For 7 films with (010) faces, work function, surface energy and mean nearest-neighbour distance were computed with the unnamed code at the PBEsol level and are collected below.

| crystal | crystal structure | film | work function (eV) | surface energy (J/m²) | mean nearest-neighbour distance (Å) |
|---|---|---|---|---|---|
| Fe2Co(010) | Fmmm | 4.0 Å | 4.9 | 2.69 | 2.3571 |
| Al2Ru(010) | Fddd | 10.0 Å | 4.8 | 2.64 | 2.5498 |
| CoPtSi2(010) | Pmc2_1 | 5.9 Å | 4.8 | 2.37 | 2.2642 |
| Cu4Pd(010) | I4/m | 5.5 Å | 4.8 | 1.84 | 2.5051 |
| Sc6As2S(010) | C2/m | 3.7 Å | 2.9 | 1.40 | 2.5839 |
| NaLiGa8(010) | C2/m | 8.4 Å | 3.9 | 0.67 | 2.6340 |
| RbCuBr3(010) | Pbcn | 12.2 Å | 4.9 | 0.09 | 2.6421 |

With 2.69 J/m², the surface energy of Fe2Co(010) is the highest in the set. At the other end, RbCuBr3(010) has 0.09 J/m². In general, surface energy falls as mean nearest-neighbour distance rises in this set. An exception is Fe2Co(010), whose mean nearest-neighbour distance of 2.3571 Å exceeds that of CoPtSi2(010) (2.2642 Å), yet whose surface energy (2.69 J/m²) is higher than that of CoPtSi2(010) (2.37 J/m²).